## Table of mean nearest-neighbour distance, Young's modulus and maximum zone-centre phonon frequency without LO shift for crystals of space group Cmmm

We calculate the mean nearest-neighbour distance, Young's modulus and maximum zone-centre phonon frequency without LO shift of 8 crystals of space group Cmmm with PET-OMat-S, using UPET 0.3.1, and collect the results in the table below. The formula alone fixes the mean atomic mass, so this column does not come from the calculations.

| crystal | mean nearest-neighbour distance (Å) | Young's modulus (GPa) | mean atomic mass (u) | max. phonon at Γ, no LO shift (cm⁻¹) |
|---|---|---|---|---|
| La3Al2FeO9 | 2.0576 | 277 | 45 | 733 |
| Sc2AlInN4 | 2.1829 | 322 | 36 | 643 |
| YZr2InN4 | 2.3242 | 262 | 55 | 549 |
| CaEuAl8 | 2.7542 | 58 | 41 | 387 |
| SrEuAl8 | 2.7787 | 66 | 46 | 376 |
| BaEuAl8 | 2.8099 | 70 | 51 | 361 |
| MnFe14Co | 2.4518 | 210 | 56 | 312 |
| Zr2InCoNi | 2.6610 | 143 | 83 | 238 |

The Young's modulus and the mean nearest-neighbour distance mostly move in opposite directions: where the Young's modulus is higher, the mean nearest-neighbour distance is usually smaller. The tendency breaks for BaEuAl8 and CaEuAl8. With 70 GPa against 58 GPa, the Young's modulus of BaEuAl8 is higher, yet its mean nearest-neighbour distance (2.8099 Å) is larger than that of CaEuAl8 (2.7542 Å). Go down the group in CaEuAl8 58 GPa, SrEuAl8 66 GPa, BaEuAl8 70 GPa, and the Young's modulus increases each time.

Calculations like these leave open whether every crystal in the list can be made, and some of them exist only on paper.